How crystals that contain zirconium compare in Fermi velocity, density of states near the Fermi level and mean nearest-neighbour distance

None of the numbers below were measured. The Fermi velocity, density of states near the Fermi level and mean nearest-neighbour distance of these 12 crystals that contain zirconium were calculated with rev-vdW-DF2 in CP2K 2026.2. Mean atomic masses need no calculations of this kind, since the formula fixes them.

```json
[
  {"crystal": "ZrH2", "structure": "fluorite", "mean Fermi velocity (×10⁵ m/s)": 2.60, "DOS within 0.2 eV of the Fermi level (states/eV per atom)": 0.46, "mean nearest-neighbour distance (Å)": 2.0706, "mean atomic mass (u)": 31.08},
  {"crystal": "ZrTiN2", "structure": "P4/mmm", "mean Fermi velocity (×10⁵ m/s)": 7.31, "DOS within 0.2 eV of the Fermi level (states/eV per atom)": 0.41, "mean nearest-neighbour distance (Å)": 2.2147, "mean atomic mass (u)": 41.78},
  {"crystal": "ZrSiN2", "structure": "P4/mmm", "mean Fermi velocity (×10⁵ m/s)": 7.14, "DOS within 0.2 eV of the Fermi level (states/eV per atom)": 0.42, "mean nearest-neighbour distance (Å)": 2.2452, "mean atomic mass (u)": 36.83},
  {"crystal": "ZrHfCN", "structure": "R3m", "mean Fermi velocity (×10⁵ m/s)": 8.50, "DOS within 0.2 eV of the Fermi level (states/eV per atom)": 0.24, "mean nearest-neighbour distance (Å)": 2.2851, "mean atomic mass (u)": 73.93},
  {"crystal": "ZrNbC2", "structure": "P4/mmm", "mean Fermi velocity (×10⁵ m/s)": 6.61, "DOS within 0.2 eV of the Fermi level (states/eV per atom)": 0.32, "mean nearest-neighbour distance (Å)": 2.2890, "mean atomic mass (u)": 52.04},
  {"crystal": "LuZrN2", "structure": "R-3m", "mean Fermi velocity (×10⁵ m/s)": 8.24, "DOS within 0.2 eV of the Fermi level (states/eV per atom)": 0.24, "mean nearest-neighbour distance (Å)": 2.3057, "mean atomic mass (u)": 73.55},
  {"crystal": "YZrN2", "structure": "R-3m", "mean Fermi velocity (×10⁵ m/s)": 8.30, "DOS within 0.2 eV of the Fermi level (states/eV per atom)": 0.24, "mean nearest-neighbour distance (Å)": 2.3292, "mean atomic mass (u)": 52.04},
  {"crystal": "ZrS", "structure": "P4/nmm", "mean Fermi velocity (×10⁵ m/s)": 4.86, "DOS within 0.2 eV of the Fermi level (states/eV per atom)": 0.68, "mean nearest-neighbour distance (Å)": 2.6219, "mean atomic mass (u)": 61.64},
  {"crystal": "ZrCu", "structure": "Cmcm", "mean Fermi velocity (×10⁵ m/s)": 2.42, "DOS within 0.2 eV of the Fermi level (states/eV per atom)": 0.97, "mean nearest-neighbour distance (Å)": 2.6495, "mean atomic mass (u)": 77.39},
  {"crystal": "ZrMoSiGe", "structure": "Pmmm", "mean Fermi velocity (×10⁵ m/s)": 5.28, "DOS within 0.2 eV of the Fermi level (states/eV per atom)": 0.57, "mean nearest-neighbour distance (Å)": 2.6800, "mean atomic mass (u)": 71.97},
  {"crystal": "ZrRu", "structure": "CsCl type", "mean Fermi velocity (×10⁵ m/s)": 6.80, "DOS within 0.2 eV of the Fermi level (states/eV per atom)": 0.32, "mean nearest-neighbour distance (Å)": 2.8261, "mean atomic mass (u)": 96.15},
  {"crystal": "ZrAg", "structure": "P4/nmm", "mean Fermi velocity (×10⁵ m/s)": 4.72, "DOS within 0.2 eV of the Fermi level (states/eV per atom)": 0.57, "mean nearest-neighbour distance (Å)": 2.9152, "mean atomic mass (u)": 99.55}
]
```

The 5 crystals that contain nitrogen have a mean density of states near the Fermi level of 0.31 states/eV per atom, compared with 0.56 states/eV per atom for the rest. Crystals with a higher Fermi velocity tend to have a lower density of states near the Fermi level, though not in every case. The trend does not hold for ZrSiN2 and ZrNbC2. With 7.14 ×10⁵ m/s against 6.61 ×10⁵ m/s, ZrSiN2 is the one whose Fermi velocity is higher, but its density of states near the Fermi level is higher (0.42 states/eV per atom against 0.32 states/eV per atom). A further case involves ZrS and ZrH2: although ZrS has the higher Fermi velocity, 4.86 ×10⁵ m/s to the 2.60 ×10⁵ m/s of ZrH2, the density of states near the Fermi level of ZrS is higher, 0.68 states/eV per atom against 0.46 states/eV per atom.